Table of Poisson's ratio, c-axis product of resistivity and mean free path, elastic constant C44 and elastic constant C12 for crystals that contain rhodium

The table lists Poisson's ratio, c-axis product of resistivity and mean free path, elastic constant C44 and elastic constant C12 for 13 crystals that contain rhodium, calculated with r2SCAN in the unnamed plane-wave code.

```
crystal  structure  Poisson's ratio  c-axis product of resistivity and mean free path (×10⁻¹⁶ Ω m²)  C44 (GPa)  C12 (GPa)
LaGa3Rh       I4mm            0.344                                                          19.778       35.5       53.1
TiAl2Rh       P3m1            0.292                                                          13.654       66.5       67.0
TiAl2Rh      P-6m2            0.264                                                          16.077      103.2       78.2
Al2CuRh       P3m1            0.325                                                           9.460       44.7       95.0
AgRh3       P4/mmm            0.297                                                           8.287      105.2      104.7
Al2RhIr       P3m1            0.324                                                          24.056       34.8      107.6
AgRh2Ru       P3m1            0.343                                                          10.534       46.3      156.4
Al2RhIr     P4/mmm            0.291                                                          20.098      132.0      167.0
AgRhRu2       P3m1            0.312                                                          11.759       57.7      178.3
Cu2PtRh     I4/mmm            0.377                                                           7.538       99.2      181.0
RhRu3        P-6m2            0.267                                                           7.653      149.0      198.2
PtRhIr2     I4/mmm            0.278                                                           4.256      206.4      225.5
TaRhRu2     P4/mmm            0.287                                                           6.086      206.9      235.1
```

Sorting by c-axis product of resistivity and mean free path roughly reverses the order by elastic constant C12, with lower elastic constants C12 mostly among crystals of larger c-axis product of resistivity and mean free path. An exception: Al2RhIr (P3m1) has a larger c-axis product of resistivity and mean free path than TiAl2Rh (P3m1) (24.056 ×10⁻¹⁶ Ω m² against 13.654 ×10⁻¹⁶ Ω m²), yet its elastic constant C12 is higher (107.6 GPa against 67.0 GPa). Compared with Al2CuRh, Al2RhIr (P4/mmm) too combines a larger c-axis product of resistivity and mean free path (20.098 ×10⁻¹⁶ Ω m² against 9.460 ×10⁻¹⁶ Ω m²) with a higher elastic constant C12 (167.0 GPa against 95.0 GPa). Al2RhIr (P3m1) has the largest c-axis product of resistivity and mean free path in the table (24.056 ×10⁻¹⁶ Ω m²), and PtRhIr2 has the smallest c-axis product of resistivity and mean free path (4.256 ×10⁻¹⁶ Ω m²).